For this entry we calculated the Fermi velocity, basal-plane Drude plasma energy, lattice parameter c and product of resistivity and mean free path of 9 crystals of the NiAs type, using PBEsol as implemented in the unnamed code.

| crystal | mean Fermi velocity (×10⁵ m/s) | basal-plane Drude plasma energy (eV) | c (Å) | resistivity × mean free path (×10⁻¹⁶ Ω m²) |
|---|---|---|---|---|
| TiS | 2.772 | 3.33 | 6.407 | 14.8 |
| LaH | 3.307 | 3.81 | 6.672 | 13.8 |
| ScSe | 3.726 | 3.39 | 6.627 | 14.7 |
| NbRh | 4.274 | 5.40 | 5.347 | 8.5 |
| CoAs | 4.775 | 6.00 | 4.950 | 8.2 |
| HfS | 5.058 | 3.85 | 6.995 | 20.1 |
| PtGe | 7.828 | 7.84 | 5.360 | 8.4 |
| IrSn | 8.043 | 6.80 | 5.597 | 11.2 |
| AlAg | 8.229 | 7.29 | 8.779 | 9.9 |

No crystal in the table has a lattice parameter c above that of AlAg (8.779 Å) or below that of CoAs (4.950 Å). Where the lattice parameter c is larger, the product of resistivity and mean free path is usually larger too. For AlAg and TiS the rule breaks down. The lattice parameter c is 8.779 Å for AlAg and 6.407 Å for TiS, while the product of resistivity and mean free path is 9.9 ×10⁻¹⁶ Ω m² for AlAg and 14.8 ×10⁻¹⁶ Ω m² for TiS, so the product of resistivity and mean free path of AlAg is smaller.